# Distance to the site's neighbours and density of states near the Fermi level of point defects in crystals that contain gallium

We calculated the distance to the site's neighbours and density of states near the Fermi level of 6 point defects in crystals that contain gallium with r2SCAN+D3(BJ), using the unnamed code. The results are collected in the table.

```
crystal   crystal structure                      defect  mean distance to neighbours (Å)  DOS within 0.4 eV of the Fermi level (states/eV per atom)
Mg2Ga3Ru               R-3m  Zn-doped, cell of 24 atoms                             2.79                                                       0.36
Ti2GaC             P6_3/mmc  Si-doped, cell of 32 atoms                             2.90                                                       0.34
Ga2Mo2C            P6_3/mmc                       25% V                             2.02                                                       0.44
Ba2MgGa7              P-4m2  Sn-doped, cell of 40 atoms                             2.76                                                       0.26
Nb2GaC             P6_3/mmc  Cd-doped, cell of 32 atoms                             3.01                                                       0.38
GaMo2C             P6_3/mmc  Ge-doped, cell of 32 atoms                             2.87                                                       0.54
```

Of the crystals in the table, Ge-doped GaMo2C had the highest density of states near the Fermi level (0.54 states/eV per atom) and Sn-doped Ba2MgGa7 the lowest density of states near the Fermi level (0.26 states/eV per atom). In this table, the distance to the site's neighbours and the density of states near the Fermi level showed no clear relation to each other. Although their distances to the site's neighbours were close, 2.90 Å for Si-doped Ti2GaC and 2.87 Å for Ge-doped GaMo2C, the density of states near the Fermi level differed clearly: 0.34 states/eV per atom against 0.54 states/eV per atom.